### Debye temperature and Young's modulus in a set of crystals that contain niobium

We consider 11 crystals that contain niobium. Their Debye temperature and Young's modulus were calculated with VASP 6.6.1 at the r2SCAN+rVV10 level and are listed below.

| crystal | elastic Debye temperature (K) | Young's modulus (GPa) |
|---|---|---|
| NbB2 (P6/mmm) | 857.34 | 499 |
| NbC (rock salt) | 762.85 | 510 |
| KNbO3 (cubic perovskite) | 736.27 | 316 |
| RbNbO3 (cubic perovskite) | 666.62 | 320 |
| Hf3NbO8 (Pm-3m) | 530.89 | 319 |
| NbRu3 (Cu3Au type) | 477.84 | 362 |
| NbIr3 (Cu3Au type) | 462.04 | 547 |
| NbFeSb (half-Heusler) | 415.02 | 233 |
| Nb3Pt (Pm-3n) | 364.17 | 239 |
| Nb6AuPt (Pm-3) | 353.52 | 225 |
| Nb3Au (Pm-3n) | 319.19 | 185 |

The highest Young's modulus is found for NbIr3 and the lowest for Nb3Au. A tendency can be seen in the table: a higher Debye temperature mostly comes with a higher Young's modulus. Not every pair follows this pattern. For KNbO3 the Debye temperature is 736.27 K and for NbIr3 it is 462.04 K, so KNbO3 has the higher Debye temperature, yet the Young's modulus of KNbO3, 316 GPa, is lower than the 547 GPa of NbIr3.